Below are the density of states near the Fermi level, substitution energy and distance to the site's neighbours of 10 point defects in crystals that contain germanium, all calculated with PBE in GPAW 26.7.0.

| crystal | crystal structure | defect | DOS within 0.4 eV of the Fermi level (states/eV per atom) | substitution energy (eV) | mean distance to neighbours (Å) |
|---|---|---|---|---|---|
| Ca2ZnGe3H2 | Pm | Rb-doped, cell of 32 atoms | 0.12 | 1.8 | 2.6613 |
| Si4Ge3C | Amm2 | Sb-doped, cell of 32 atoms | 0.14 | -0.4 | 2.6891 |
| Ge2Sn | P3m1 | Al-doped, cell of 24 atoms | 0.15 | 0.4 | 2.6493 |
| Si2GeC | P3m1 | P-doped, cell of 36 atoms | 0.16 | -1.2 | 2.4075 |
| W4Si7Ge | Amm2 | As-doped, cell of 24 atoms | 0.19 | 1.1 | 2.6928 |
| Ge | Ia-3 | Si-doped, cell of 32 atoms | 0.21 | 0.3 | 2.4623 |
| WSiGe | Cmcm | As-doped, cell of 36 atoms | 0.23 | 0.9 | 2.7231 |
| NaAlGe | P4/nmm | Cu-doped, cell of 24 atoms | 0.24 | 0.8 | 2.4668 |
| SnGeSiC | R3m | Ga-doped, cell of 32 atoms | 0.24 | 0.3 | 2.3518 |
| MoGe2 | I4/mmm | W-doped, cell of 27 atoms | 0.27 | 0.6 | 2.7325 |

I can't see any clear relation between the distance to the site's neighbours and the density of states near the Fermi level in this table. The highest density of states near the Fermi level belongs to W-doped MoGe2 (0.27 states/eV per atom), while Rb-doped Ca2ZnGe3H2 has the lowest (0.12 states/eV per atom). The defect energies are for neutral defects, with atoms exchanged with the pure elements.